Listed here are 7 point defects in crystals that contain aluminium with their density of states near the Fermi level, maximum atomic spin moment and change in volume per atom. The values were calculated with PBE, using VASP.

\begin{tabular}{lrrrrr}
\hline
crystal & crystal structure & defect & DOS within 0.4 eV of the Fermi level (states/eV per atom) & max. spin moment of an atom (μB) & change in volume (\%) \\
\hline
AlMo3 & Pm-3n & 12.5\% Mn & 0.53 & 2.80 & -0.079 \\
AlAgRhRu & F-43m & Fe-doped, cell of 32 atoms & 1.08 & 2.88 & -0.101 \\
Mn2Al5 & P4/mbm & 25\% Zn & 0.46 & 2.05 & 2.999 \\
PrYAl4 & F-43m & 25\% Ge & 1.25 & 2.01 & -1.057 \\
Al2CoNi & P4/mmm & 12.5\% Fe & 0.50 & 0.73 & -0.009 \\
Al4Co & R-3m & 25\% Mn & 0.51 & 2.76 & 0.846 \\
Al5CoAg2 & P-3m1 & Ga-doped, cell of 32 atoms & 0.44 & 0.65 & 0.235 \\
\hline
\end{tabular}

No crystal in the table exceeds the change in volume per atom of Mn2Al5 with 25% Zn, which is 2.999 %, and none falls below that of PrYAl4 with 25% Ge, which is -1.057 %. As a rule, though not without exceptions, the crystals whose change in volume per atom is larger have the lower density of states near the Fermi level. Compared with Ga-doped Al5CoAg2, Mn2Al5 with 25% Zn has the larger change in volume per atom (2.999 % against 0.235 %) and yet the higher density of states near the Fermi level (0.46 states/eV per atom against 0.44 states/eV per atom).